Formation energy, mean nearest-neighbour distance and density of crystals that contain thallium

The rows hold 8 crystals that contain thallium. Their formation energy, mean nearest-neighbour distance and density are calculated values, obtained with optB86b-vdW in VASP 6.6.1. The mean atomic masses need no calculation. The formulas fix them.

```
crystal,formation energy (eV/atom),mean nearest-neighbour distance (Å),mean atomic mass (u),density (g/cm³)
GaTlTeSe (P-3m1),-0.1929,2.67,120,6.59
TlS (I4/mcm),-0.3210,2.78,118,7.55
InTl3S4 (I422),-0.2836,2.78,107,6.92
InTlS2 (I222),-0.4374,2.72,96,6.25
Cr2TlCo (Heusler),0.7461,2.69,92,10.14
In3TlS4 (I-42m),-0.4013,2.71,85,5.58
Ba2TlRuO6 (Fm-3m),-1.9020,2.18,68,7.71
TlCoF3 (P4/mmm),-1.8247,2.22,64,7.61
```

Mean atomic mass and formation energy go together, as a rule. A higher mean atomic mass mostly comes with a higher formation energy. One exception is TlS. Its mean atomic mass is higher than that of Cr2TlCo, 118 u against 92 u. Yet its formation energy is lower, -0.3210 eV/atom against 0.7461 eV/atom. Cr2TlCo has the highest formation energy in the table, 0.7461 eV/atom. Ba2TlRuO6 has the lowest formation energy, -1.9020 eV/atom.